Below you will find 8 crystals of space group Cm that contain selenium. Their formation energy, mean nearest-neighbour distance and density were calculated with PBEsol, and VASP was the program used.

```
crystal       formation energy (eV/atom)  mean nearest-neighbour distance (Å)  density (g/cm³)
NaAsSe2                          -0.4895                                 2.48            4.382
In2Se2S                          -0.4898                                 2.54            5.050
Zn5PbSe3S3                       -0.6069                                 2.38            5.252
Cd4HgSe5                         -0.4853                                 2.64            6.113
Ge2Bi2Te3SeS                     -0.1472                                 2.73            6.740
CdSnPbTeSe2                      -0.4036                                 2.91            7.340
Sn2Pb3Se4S                       -0.4985                                 2.95            7.424
Hg5Te3Se2                        -0.1603                                 2.72            7.945
```

A quick scan shows that the mean nearest-neighbour distance ranges from 2.38 Å for Zn5PbSe3S3 up to 2.95 Å for Sn2Pb3Se4S. As a general pattern, the mean nearest-neighbour distance tends to be larger where the density is higher. Some crystals may not follow it. Not every pair follows it. Compare Hg5Te3Se2 and CdSnPbTeSe2: the density of Hg5Te3Se2 is 7.945 g/cm³, that of CdSnPbTeSe2 is 7.340 g/cm³, but for the mean nearest-neighbour distance we find 2.72 Å for Hg5Te3Se2 and 2.91 Å for CdSnPbTeSe2, so the mean nearest-neighbour distance of Hg5Te3Se2 is smaller.